For 8 crystals with the bcc structure, the lattice parameter a and density were calculated with BLYP+D4 using VASP, and the results are collected in the table below.

```
crystal,a (Å),density (g/cm³)
Sb,3.80,7.4
Hf,3.54,13.3
Li,3.40,0.6
Ta,3.33,16.3
Ag,3.28,10.2
Ti,3.24,4.7
W,3.18,19.0
Fe,2.82,8.2
```

For this set of crystals, the lattice parameter a neither rises nor falls consistently with the density. At the top of the range for lattice parameter a is Sb, with 3.80 Å. At the bottom is Fe, with 2.82 Å.